Computed transverse speed of sound, shear modulus, longitudinal speed of sound and volume per atom for crystals that contain gallium

The table lists the transverse speed of sound, shear modulus, longitudinal speed of sound and volume per atom of 8 crystals that contain gallium, calculated with r2SCAN in VASP.

| crystal | transverse speed of sound (km/s) | shear modulus (GPa) | longitudinal speed of sound (km/s) | volume per atom (Å³) |
|---|---|---|---|---|
| ScAlGa2O6 (R3) | 4.5 | 103 | 8.36 | 9.918 |
| Ga3Sb2As (Imm2) | 2.6 | 38 | 4.48 | 26.746 |
| Al3GaSbAs3 (Pm) | 3.1 | 41 | 5.39 | 24.362 |
| GaAl3N4 (Cm) | 5.6 | 127 | 9.69 | 10.646 |
| Ga4Te2SeS3 (Cm) | 2.2 | 21 | 3.62 | 26.760 |
| GaCuSe2 (I-42d) | 2.4 | 32 | 4.53 | 21.836 |
| GaBiO3 (cubic perovskite) | 3.4 | 107 | 6.05 | 11.511 |
| GaInAs2 (P-4m2) | 2.6 | 37 | 4.57 | 25.536 |

The volume per atom ranges from 9.918 Å³ for ScAlGa2O6 to 26.760 Å³ for Ga4Te2SeS3. Crystals with a larger volume per atom tend to have a lower longitudinal speed of sound.

One departure from this trend concerns Al3GaSbAs3 and GaCuSe2. Although the volume per atom of Al3GaSbAs3 is larger (24.362 Å³ versus 21.836 Å³), its longitudinal speed of sound is higher (5.39 km/s versus 4.53 km/s). Crystals that contain arsenic, 3 in number, average 25.548 Å³ in volume per atom, while the remainder average 16.134 Å³.